Here you find calculated band gaps for 14 crystals of three elements. The method is HSE03, and the program is VASP 6.6.1. Structure relaxation was a separate step. It used another method, rev-vdW-DF2. The mean atomic mass is not a calculated result. It follows from the formula.

```
crystal    structure  band gap (eV)  mean atomic mass (u)
Sn2AsBr       Pmn2_1          0.613                 98.06
WSnO5         Pmc2_1          2.397                 54.65
In2PCl         P-6m2          1.043                 74.02
Pt4Se5S3        P3m1          0.000                105.95
Sc2Ge2S5       P-3m1          1.236                 43.94
MgSn5O6         P4mm          0.966                 59.49
HfWO5         Pmc2_1          1.804                 63.19
TiMoTe4        P-6m2          0.000                109.04
GeSb2Te4         R3m          0.315                118.08
ZnSnS2         P-6m2          0.866                 62.05
MoTeSe         P-6m2          0.788                100.84
Sc2Ge2Te5      P-3m1          0.897                 97.02
MgSnS2         P-6m2          0.304                 51.78
TiWO5         Pmc2_1          2.112                 44.53
```

Compare the mean atomic mass and band gap columns. Mostly, where the mean atomic mass is higher, the band gap is smaller. The trend is not strict. For In2PCl the mean atomic mass is 74.02 u, for MgSnS2 it is 51.78 u. So In2PCl has the higher mean atomic mass. But the band gap of In2PCl (1.043 eV) is larger than that of MgSnS2 (0.304 eV). Split the table into two groups. The 3 crystals that contain tungsten have a mean band gap of 2.104 eV. The rest have a mean of 0.639 eV.